For 8 crystals that contain zirconium, we calculated the effective electron mass and minimum direct gap with optB88-vdW, using SIESTA. The results are collected in the following table. For the geometry, we used structures that had already been relaxed with r2SCAN. The column with the mean atomic mass needs no calculation, since the formula alone determines it.

```
crystal     structure  mean atomic mass (u)  electron mass (mₑ)  minimum direct gap (eV)
Ba3ZrTi2O9     P4/mmm                 49.53                0.65                    1.979
Ba2ZrSnO6      P4/mmm                 58.06                0.30                    2.411
ZrSnPb2O6        P4mm                 72.03                0.41                    2.602
Sr2ZrSnO6      P4/mmm                 48.12                0.32                    2.850
MgZrO3           P4mm                 32.71                0.44                    2.860
SrZrAl2O6         R32                 32.88                1.44                    3.482
ZrHfO4         I4_1/a                 55.62                0.85                    4.304
ZrSi2GeO8          P3                 29.00                0.95                    4.830
```

Looking at the minimum direct gap column, the values range from 1.979 eV for Ba3ZrTi2O9 up to 4.830 eV for ZrSi2GeO8. Crystals with a larger minimum direct gap mostly have a larger effective electron mass as well. Sr2ZrSnO6 and Ba3ZrTi2O9 go against this tendency. With a minimum direct gap of 2.850 eV, Sr2ZrSnO6 is above Ba3ZrTi2O9 (1.979 eV), while the effective electron mass of Sr2ZrSnO6, 0.32 mₑ, is smaller than that of Ba3ZrTi2O9, 0.65 mₑ. The mean minimum direct gap is 2.621 eV for the 3 crystals that contain tin and 3.491 eV for all others.